For 8 crystals of space group P6_3, the formation energy, band gap and mean nearest-neighbour distance were calculated with PBEsol using VASP 6.6.1, and the results are collected in the table below. The column for mean atomic mass follows from each formula alone and is independent of the calculations.

| crystal | mean atomic mass (u) | formation energy (eV/atom) | band gap (eV) | mean nearest-neighbour distance (Å) |
|---|---|---|---|---|
| RbNaBeF4 | 27.64 | -3.0211 | 6.272 | 1.83 |
| AlI3O9 | 42.44 | -1.0182 | 3.086 | 1.84 |
| GaI3O9 | 45.72 | -0.7845 | 3.050 | 1.85 |
| CsNaBeF4 | 34.41 | -3.0341 | 6.375 | 1.86 |
| InIO3 | 57.94 | -0.5336 | 0.000 | 2.21 |
| Ge3As4 | 73.94 | 0.1908 | 0.000 | 2.48 |
| Y3GaCdS7 | 56.11 | -1.5589 | 2.063 | 2.49 |
| Si3Sb4 | 81.61 | 0.3710 | 0.000 | 2.63 |

In terms of formation energy, Si3Sb4 (0.3710 eV/atom) and CsNaBeF4 (-3.0341 eV/atom) mark the two ends of the range. There is a general tendency for the mean atomic mass to be higher where the formation energy is higher, although the pattern is not strict. An exception is RbNaBeF4 compared with CsNaBeF4: although the formation energy of RbNaBeF4 is higher (-3.0211 eV/atom against -3.0341 eV/atom), its mean atomic mass is lower (27.64 u against 34.41 u). Whether every one of these crystals can actually be made is not something these calculations show. Some are known only on paper.